The table lists 6 crystals that contain cobalt. For each, it gives the density of states near the Fermi level and net spin moment per atom. The values were calculated with LDA in CP2K. Before these calculations, the structures were relaxed with r2SCAN.

| crystal | DOS within 0.2 eV of the Fermi level (states/eV per atom) | net moment per atom (μB) |
|---|---|---|
| CoNiSn2 (Pmma) | 0.68 | 0.2 |
| Na2CoF6 (Fm-3m) | 0.76 | 0.1 |
| TiCoF6 (Fm-3m) | 0.79 | 0.4 |
| AlCo (Pnma) | 0.97 | 0.1 |
| CoNi2 (CdI2 type) | 1.19 | 1.0 |
| LaCo5 (P6/mmm) | 1.65 | 1.2 |

A higher density of states near the Fermi level generally went with a larger net spin moment per atom. This was a tendency, not a strict rule. Compare AlCo with CoNiSn2. The density of states near the Fermi level of AlCo was 0.97 states/eV per atom, that of CoNiSn2 was 0.68 states/eV per atom. The net spin moment per atom came to 0.1 μB and 0.2 μB. So the net spin moment per atom of AlCo was smaller, against the tendency.